Longitudinal speed of sound, minimum optical phonon frequency and density of crystals that contain cobalt

For 9 crystals that contain cobalt, the longitudinal speed of sound, minimum optical phonon frequency and density were calculated with SevenNet-0 using SevenNet. The values are given below.

```
crystal                longitudinal speed of sound (km/s)  min. optical phonon at Γ (cm⁻¹)  density (g/cm³)
FeCoF4 (Cmmm)                                        5.49                             60.9             4.21
ZrCoAs (half-Heusler)                                5.12                            150.1             7.39
Al4CoAgRu2 (R-3m)                                    5.65                             92.5             7.23
TiZn2Co (P4/mmm)                                     5.28                            162.7             7.35
Al8Co3 (C2/m)                                        6.06                             87.2             4.43
Al5Co3Ru2 (P-6m2)                                    5.28                             36.5             6.05
TaCo5IrMo (Amm2)                                     4.90                             67.8            12.85
ThCo2H2 (P6/mmm)                                     4.01                           -696.1            10.01
Al5CoNi4 (P4/mmm)                                    6.24                             73.9             5.96
```

The highest longitudinal speed of sound in the table is found for Al5CoNi4 (6.24 km/s), and the lowest longitudinal speed of sound for ThCo2H2 (4.01 km/s). Longitudinal speed of sound and density run roughly against each other: the crystals with a higher longitudinal speed of sound mostly have a lower density.

An exception is found for Al5CoNi4 and FeCoF4: Al5CoNi4 has the higher longitudinal speed of sound of the two (6.24 km/s against 5.49 km/s), yet its density is higher (5.96 g/cm³ against 4.21 g/cm³). The 4 crystals that contain aluminium have a mean longitudinal speed of sound of 5.81 km/s. For the remaining crystals it is 4.96 km/s. Negative values in the phonon table are used to denote imaginary frequencies, and an imaginary frequency indicates that the structure is not stable in this form.